**Point defects in crystals that contain nitrogen and their calculated density of states near the Fermi level and maximum shift of a host atom**

Listed below are the density of states near the Fermi level and maximum shift of a host atom of 9 point defects in crystals that contain nitrogen. The numbers come from calculations with r2SCAN as the method and VASP 6.6.1 as the code.

| crystal | crystal structure | defect | DOS within 0.4 eV of the Fermi level (states/eV per atom) | max. shift of a host atom (Å) |
|---|---|---|---|---|
| WN | WC type | C interstitial, cell of 37 atoms | 0.440 | 0.68 |
| ZrTiN2 | P-6m2 | N interstitial, cell of 37 atoms | 0.290 | 0.65 |
| Ba3NaN | P6_3/mmc | N vacancy, cell of 29 atoms | 0.844 | 0.25 |
| Hf4CN3 | Pm-3m | H interstitial, cell of 33 atoms | 0.251 | 0.14 |
| HfTiCN | R3m | C vacancy, cell of 27 atoms | 0.301 | 0.14 |
| HfMoN2 | P-6m2 | N vacancy (next to 3 Hf and 2 Mo), cell of 31 atoms | 0.428 | 0.12 |
| Zr6CN5 | P-3m1 | N vacancy (site 1 of 3), cell of 35 atoms | 0.283 | 0.09 |
| VMo3N4 | P-3m1 | N vacancy (next to 6 Mo), cell of 31 atoms | 0.423 | 0.06 |
| ZrN | rock salt | N vacancy, cell of 31 atoms | 0.347 | 0.02 |

Of all crystals in the table, the N vacancy in Ba3NaN has the highest density of states near the Fermi level, at 0.844 states/eV per atom, and the H interstitial in Hf4CN3 the lowest, at 0.251 states/eV per atom. In these data the maximum shift of a host atom does not follow the density of states near the Fermi level in any evident way. A mean density of states near the Fermi level of 0.278 states/eV per atom is found for the 3 crystals that contain carbon, compared with 0.462 states/eV per atom for all others.